## Lattice parameter a, band gap and density of crystals of space group P6_3/mcm that contain silicon

For 7 crystals of space group P6_3/mcm that contain silicon, the lattice parameter a, band gap and density were calculated at the LDA level in VASP. The results are tabulated below.

| crystal | a (Å) | band gap (eV) | density (g/cm³) |
|---|---|---|---|
| Zr5Si3 | 7.8942 | 0.0 | 6.07 |
| Ti5Si3 | 7.3509 | 0.0 | 4.57 |
| Nb5Si3 | 7.4700 | 0.0 | 7.26 |
| In2Si3O9 | 6.2304 | 2.4 | 4.49 |
| Y2Si3O9 | 6.4190 | 4.6 | 3.72 |
| Lu2Si3O9 | 6.3261 | 4.4 | 5.46 |
| Hf5Si3 | 7.7698 | 0.0 | 11.50 |

The lattice parameter a ranged from 6.2304 Å for In2Si3O9 to 7.8942 Å for Zr5Si3. In most cases, the crystals with the larger band gap showed the smaller lattice parameter a. Against the tendency, Y2Si3O9 shows a larger band gap than In2Si3O9 (4.6 eV vs. 2.4 eV), while its lattice parameter a is larger (6.4190 Å vs. 6.2304 Å).

Band gaps from LDA tended to fall short of measured gaps.